# Calculated values of longitudinal speed of sound, shear modulus and density across crystals of space group I-4 that contain arsenic

Below we give the longitudinal speed of sound, shear modulus and density for 10 crystals of space group I-4 that contain arsenic, as calculated with PET-OMat-S+D3(BJ) in UPET.

```
crystal     longitudinal speed of sound (km/s)  shear modulus (GPa)  density (g/cm³)
Ga5AsP4                                    5.7                48.08            4.396
Al5AsP4                                    7.4                45.28            2.674
Ga4InAsP4                                  5.4                42.30            4.537
AlGa4As5                                   4.9                39.72            4.930
Ga4InAs4P                                  4.7                36.83            5.153
MgZnSi2As4                                 5.3                34.84            4.147
Ga4InAs5                                   4.5                33.61            5.319
Ga5Sb4As                                   4.1                31.04            5.494
In5AsP4                                    4.5                29.64            4.910
MgCdSn2As4                                 4.0                20.70            5.017
```

A higher longitudinal speed of sound mostly goes with a lower density in this set. One exception is Ga4InAs5: its longitudinal speed of sound is higher than that of MgCdSn2As4 (4.5 km/s against 4.0 km/s), yet its density is higher (5.319 g/cm³ against 5.017 g/cm³). The series Al5AsP4 2.674 g/cm³, Ga5AsP4 4.396 g/cm³, In5AsP4 4.910 g/cm³ differs in one element only, taken down a group, and shows a density that rises throughout.